Using GPAW and PBE, the effective electron mass, minimum direct gap, lattice parameter a and formation energy were calculated for 6 crystals of space group Fmm2 that contain bromine, as listed in the table below.

| crystal | electron mass (mₑ) | minimum direct gap (eV) | a (Å) | formation energy (eV/atom) |
|---|---|---|---|---|
| Cs2Au2IBr5 | 0.21 | 0.616 | 11.4362 | -0.9736 |
| Na2SnI3Br3 | 0.45 | 0.586 | 10.8498 | -0.9718 |
| Cs2Au2Br3Cl3 | 0.31 | 0.892 | 11.0391 | -1.0384 |
| Rb2SnI3Br3 | 0.30 | 0.508 | 11.2822 | -1.1615 |
| K2SnI3Br3 | 0.27 | 0.476 | 10.9586 | -1.1197 |
| K2Au2I3Br3 | 0.19 | 0.546 | 11.6345 | -0.8373 |

As a rule, the lattice parameter a goes down as the effective electron mass goes up, though not in every case. Cs2Au2Br3Cl3 does not fit this tendency. Its effective electron mass is larger than that of K2SnI3Br3 (0.31 mₑ against 0.27 mₑ), yet its lattice parameter a is larger (11.0391 Å against 10.9586 Å).